This table brings together 11 crystals that contain strontium and reports their density and volume per atom, which we compute with SevenNet-l3i5 in SevenNet. The formula alone determines the mean atomic mass, so this column is not a calculated result.

```
crystal,structure,density (g/cm³),volume per atom (Å³),mean atomic mass (u)
BaSrCoNiO5,Pmmm,5.824,13.4,47
Sr2HfPbO6,P4/m,7.461,14.6,66
SrSbO3,cubic perovskite,5.742,14.9,51
SrAl2SnO6,P4/mmm,5.520,10.7,36
Sr2ZrHfO6,C2/m,6.348,14.2,54
SrHgO2,R-3m,6.293,21.1,80
SrEuSi4,I-4m2,4.447,21.9,59
SrIr2PbO6,P-6m2,9.169,14.0,78
SrMgH4,Cmc2_1,2.551,12.6,19
SrNiCuAs2,I-4m2,6.355,18.8,72
Sr2IrO4,I4/mmm,7.175,14.3,62
```

SrIr2PbO6 has the highest density in the table, 9.169 g/cm³, and SrMgH4 the lowest, 2.551 g/cm³. As a rule, the crystals with the higher density also show the higher mean atomic mass. One exception involves BaSrCoNiO5 and SrEuSi4. Although BaSrCoNiO5 has the higher density, with 5.824 g/cm³ against 4.447 g/cm³, its mean atomic mass of 47 u is lower than that of SrEuSi4, 59 u. SrEuSi4 has heavier atoms than BaSrCoNiO5 and is still the less dense crystal. Each atom occupies 21.9 Å³ on average, compared with 13.4 Å³, and this accounts for the difference. For Sr2ZrHfO6 the density is 6.348 g/cm³ and for SrHgO2 it is 6.293 g/cm³, almost the same, but the mean atomic mass reaches 54 u and 80 u respectively. Of the crystals in the table, 8 contain oxygen. Their mean density is 6.691 g/cm³, against 4.451 g/cm³ for the remainder.